Calculated elastic constant C12, Debye temperature, elastic constant C11 and Young's modulus of crystals of space group P-3m1

For 11 crystals of space group P-3m1, the elastic constant C12, Debye temperature, elastic constant C11 and Young's modulus were calculated with MACE-MPA-0, using MACE 0.3.16, and the results are collected in the table.

```
crystal,C12 (GPa),elastic Debye temperature (K),C11 (GPa),Young's modulus (GPa)
Ti4Nb2CN5,166.0,819.2,585.02,449.23
LuScAl2O6,128.8,623.3,289.78,249.02
Zr2Hf2CN3,150.6,535.9,474.64,353.54
HfNb2CN2,185.7,520.9,420.78,317.77
MnFe3Co2,107.9,475.8,320.21,219.90
Fe3Co2Ni,134.2,454.1,337.41,205.61
TaMnP2,105.0,425.1,215.54,214.74
ScIn3O6,160.1,407.2,229.93,134.51
Co2NiCu3,117.7,400.7,281.15,171.99
In3Ir2,89.1,242.8,172.59,125.10
Sr2CaTe3,18.3,218.8,62.37,54.35
```

The Young's modulus and the Debye temperature move mostly in the same direction: a higher Young's modulus usually goes with a higher Debye temperature. Zr2Hf2CN3 and LuScAl2O6 go against this tendency: Zr2Hf2CN3 has the higher Young's modulus (353.54 GPa against 249.02 GPa), yet its Debye temperature is lower, 535.9 K against 623.3 K. For the 3 crystals that contain carbon, the Young's modulus averages 373.51 GPa. The others average 171.90 GPa.